# Change in volume per atom and distance to the site's neighbours for a set of gallium-doped crystals

Here we give the change in volume per atom and distance to the site's neighbours of 11 gallium-doped crystals. The values come from GFN1-xTB calculations in tblite 0.8.0.

```
crystal  crystal structure                      defect  change in volume (%)  mean distance to neighbours (Å)
Ru                     hcp  Ga-doped, cell of 36 atoms                  0.48                            2.791
Si5Sn3                Amm2  Ga-doped, cell of 32 atoms                 -1.81                            2.645
Sn                 diamond  Ga-doped, cell of 32 atoms                 -1.29                            2.640
Ge                 diamond  Ga-doped, cell of 32 atoms                  0.37                            2.547
SiGe                  Pmma  Ga-doped, cell of 32 atoms                  0.60                            2.530
SiSn           zinc blende  Ga-doped, cell of 32 atoms                 -0.97                            2.471
Al2AsP                 R3m  Ga-doped, cell of 28 atoms                  0.43                            2.470
Al5InP6                 Cm  Ga-doped, cell of 24 atoms                  0.02                            2.454
CoSi2             fluorite  Ga-doped, cell of 24 atoms                  1.02                            2.423
SiGe4C5                 Cm  Ga-doped, cell of 30 atoms                  0.79                            2.107
BN                wurtzite  Ga-doped, cell of 72 atoms                  2.59                            1.800
```

Of all crystals here, Ga-doped BN has the largest change in volume per atom. Its value is 2.59 %. The smallest change in volume per atom belongs to Ga-doped Si5Sn3, with -1.81 %. Crystals with a larger distance to the site's neighbours mostly have a smaller change in volume per atom. There are exceptions. Among the departures from this tendency is Ga-doped Ru. Its distance to the site's neighbours of 2.791 Å exceeds the 2.471 Å of Ga-doped SiSn, whereas its change in volume per atom (0.48 %) is larger than the -0.97 % found for Ga-doped SiSn. The mean change in volume per atom is -1.36 % for the 3 crystals that contain tin, and 0.79 % for the rest.